**Point defects in crystals that contain aluminium: computed outward shift of the neighbours and density of states near the Fermi level**

This memo covers 13 point defects in crystals that contain aluminium. For each one the table gives outward shift of the neighbours and density of states near the Fermi level, as calculated with PBEsol in the unnamed code.

| crystal | crystal structure | defect | mean outward shift of neighbours (Å) | DOS within 0.4 eV of the Fermi level (states/eV per atom) |
|---|---|---|---|---|
| MgAl3B8 | Pmmm | Al vacancy (site 1 of 2), cell of 47 atoms | 0.01 | 0.11 |
| AlP | NiAs type | P-on-Al antisite, cell of 72 atoms | -0.06 | 0.19 |
| Al3Pt2 | P-3m1 | Pt-on-Al antisite (6-fold site), −0.8% biaxial strain in the (0001) plane, cell of 45 atoms | 0.10 | 0.23 |
| Sr3NbAl2O9 | P-3m1 | Nb-on-Al antisite, cell of 45 atoms | 0.04 | 0.24 |
| Al4CoCu2Ir | Cmm2 | Al vacancy (site 3 of 3), cell of 31 atoms | -0.03 | 0.27 |
| AlInSbN | P3m1 | Sb-on-Al antisite, cell of 36 atoms | -0.08 | 0.27 |
| CaAl8Au4Si | P4mm | Au vacancy (site 3 of 4), cell of 27 atoms | -0.13 | 0.30 |
| Al2CoCu | P4/mmm | Cu-on-Co antisite, cell of 32 atoms | 0.04 | 0.40 |
| LaYAl6 | P-6m2 | La vacancy, cell of 47 atoms | -0.23 | 0.40 |
| Al4Co2CuRu | I4/mmm | Cu-on-Ru antisite, cell of 32 atoms | 0.01 | 0.41 |
| AlNi | CsCl type | Ni-on-Al antisite, cell of 32 atoms | 0.01 | 0.47 |
| TiAl2Ag | P4/mmm | Al vacancy, cell of 31 atoms | -0.02 | 0.52 |
| AlCo | C2/m | Al-on-Co antisite, cell of 36 atoms | 0.04 | 0.75 |

The Al-on-Co antisite in AlCo comes out on top for density of states near the Fermi level with 0.75 states/eV per atom, while the Al vacancy in MgAl3B8 sits at the bottom with 0.11 states/eV per atom. We could not find any clear link between density of states near the Fermi level and outward shift of the neighbours in these results. The 4 crystals that contain cobalt have a mean density of states near the Fermi level of 0.46 states/eV per atom, against 0.30 states/eV per atom for the rest.